# Crystals that contain lead, with calculated longitudinal speed of sound, formation energy and shear modulus

This entry gives longitudinal speed of sound, formation energy and shear modulus for 8 crystals that contain lead. The values come from LDA calculations in VASP. Mean atomic mass does not depend on the calculations. The formula fixes it. Whether each crystal can be made is not shown by calculations like these. Some may exist only on paper.

| crystal | structure | longitudinal speed of sound (km/s) | mean atomic mass (u) | formation energy (eV/atom) | shear modulus (GPa) |
|---|---|---|---|---|---|
| Ca2ZrPbO6 | P4/mmm | 6.7 | 47 | -2.67 | 71 |
| TiPbO4 | Cmmm | 6.3 | 53 | -2.27 | 74 |
| NbAlPb2O6 | P4/mmm | 6.3 | 63 | -2.53 | 111 |
| Ba2ZrPbO6 | Fm-3m | 5.9 | 67 | -2.92 | 84 |
| SnPbBi2O6 | R3 | 3.4 | 84 | -1.58 | 16 |
| Pb2SeS | C2/m | 3.6 | 131 | -0.57 | 33 |
| PbSe | rock salt | 3.5 | 143 | -0.53 | 32 |
| OsPb | P2_13 | 3.4 | 199 | 1.04 | 27 |

The longitudinal speed of sound follows the shear modulus in most cases. A higher shear modulus tends to mean a higher longitudinal speed of sound. Ba2ZrPbO6 goes against this: its shear modulus is higher than that of Ca2ZrPbO6 (84 GPa against 71 GPa), yet its longitudinal speed of sound is lower (5.9 km/s against 6.7 km/s). The mean shear modulus is 71 GPa over the 5 crystals that contain oxygen. Over the others it is 31 GPa.